For 11 crystals of space group C222_1, we report the volume per atom, formation energy and band gap as obtained from calculations with r2SCAN, run in VASP. Unlike the other columns, the mean atomic mass is not calculated in these runs. It is derived from the formula alone.

| crystal | mean atomic mass (u) | volume per atom (Å³) | formation energy (eV/atom) | band gap (eV) |
|---|---|---|---|---|
| K4ZnSb2 | 66 | 39.2 | -0.5625 | 1.4 |
| AlIn2Sb3 | 104 | 33.2 | -0.2463 | 0.7 |
| Zn2CdTe3 | 104 | 30.6 | -0.5585 | 1.5 |
| Al3SbAs2 | 59 | 24.9 | -0.4821 | 1.6 |
| Al3SbAsP | 51 | 24.1 | -0.4959 | 1.4 |
| SiO2 | 20 | 14.9 | -3.0502 | 6.3 |
| Na2HgSiO4 | 42 | 14.4 | -1.9890 | 2.0 |
| Na2CdSiO4 | 31 | 14.1 | -2.2419 | 3.0 |
| Na2ZnSiO4 | 25 | 12.6 | -2.3726 | 3.8 |
| Si2C | 23 | 12.3 | 0.3859 | 0.0 |
| TiVW2N2 | 82 | 11.5 | -0.7212 | 0.0 |

As a rule, though not without exceptions, the crystals whose formation energy is higher are those whose band gap is smaller. Set against TiVW2N2, Al3SbAs2 breaks the pattern: with -0.4821 eV/atom its formation energy is higher than the -0.7212 eV/atom of TiVW2N2, but with 1.6 eV its band gap is larger than the 0.0 eV of TiVW2N2. Averaged over the 4 crystals that contain oxygen, the band gap is 3.8 eV. For the remaining crystals the mean is 0.9 eV. The band gap decreases throughout the series Na2ZnSiO4 3.8 eV, Na2CdSiO4 3.0 eV, Na2HgSiO4 2.0 eV, in which only one element changes, going down its group.